In this example, VASP 6.6.1 and MN12-SX were used to calculate the band gaps for 6 crystals that contain silicon, and the results are collected in the table below. Before these calculations, the crystal structures had been relaxed with HSE06. Strictly speaking, the mean atomic mass is not a result of these calculations but a value that follows from the formula. Remember that some of these crystals exist only on paper, and calculations of this kind do not show whether all of them can be made.

| crystal | structure | mean atomic mass (u) | band gap (eV) |
|---|---|---|---|
| LaYSi2O7 | C2 | 36.0 | 6.051 |
| LaYSi2O7 | C2/m | 36.0 | 5.997 |
| ZnSiP2 | P-4m2 | 38.9 | 1.495 |
| Zn3SiGe2P6 | C2 | 46.3 | 0.842 |
| Cu2SiS3 | Cc | 41.9 | 2.749 |
| Cu4SiGeS6 | P1 | 45.6 | 1.649 |

As a general pattern, the mean atomic mass tends to be lower where the band gap is larger. Some crystals may not follow it. Looking closely, Cu2SiS3 and ZnSiP2 do not fit the pattern. The band gap is 2.749 eV for Cu2SiS3 and 1.495 eV for ZnSiP2, while the mean atomic mass is 41.9 u for Cu2SiS3 and 38.9 u for ZnSiP2, so the mean atomic mass of Cu2SiS3 is higher. Among these crystals, LaYSi2O7 (C2) has the largest band gap (6.051 eV). The smallest value, 0.842 eV, is found for Zn3SiGe2P6.